The table lists the electron affinity, ionisation energy and band gap of 8 films that contain aluminium, all calculated with HSE06@PBE in GPAW. All crystals entered the calculations in structures previously relaxed with PBE.

```
crystal            crystal structure                     film  electron affinity (eV)  ionisation energy (eV)  band gap (eV)
NaAlAsI(110)                    Fmmm                    5.9 Å                     3.5                     4.9          1.392
GaAlSb2(010)                      Cm                    6.6 Å                     4.5                     5.0          0.578
AlBN2(010)                        Cm                    4.0 Å                     3.2                     5.7          2.464
Al3GaAs3P(010)                    Cm                    6.0 Å                     4.8                     5.8          0.996
AlIn2N3(100)                       –  10 Å, In at the surface                     4.2                     6.0          1.789
AlN(0001)                   P6_3/mmc                   10.5 Å                     1.7                     6.2          4.486
Li3Al2GaO6(10-10)               P31m                    9.3 Å                     3.5                     7.2          3.698
YAlO3(11-20)                    R-3c                   10.6 Å                     2.1                     7.7          5.635
```

As the band gap grows, the electron affinity tends to fall, though not in every case. Al3GaAs3P(010) and GaAlSb2(010) go against this tendency. Al3GaAs3P(010) has the larger band gap (0.996 eV against 0.578 eV), yet its electron affinity, 4.8 eV, is larger than that of GaAlSb2(010), 4.5 eV.

Crystals that contain gallium (3 in the table) reach a mean electron affinity of 4.3 eV, compared with 2.9 eV for the rest. Al3GaAs3P(010) reaches the largest electron affinity in the table (4.8 eV), while AlN(0001) has the smallest (1.7 eV).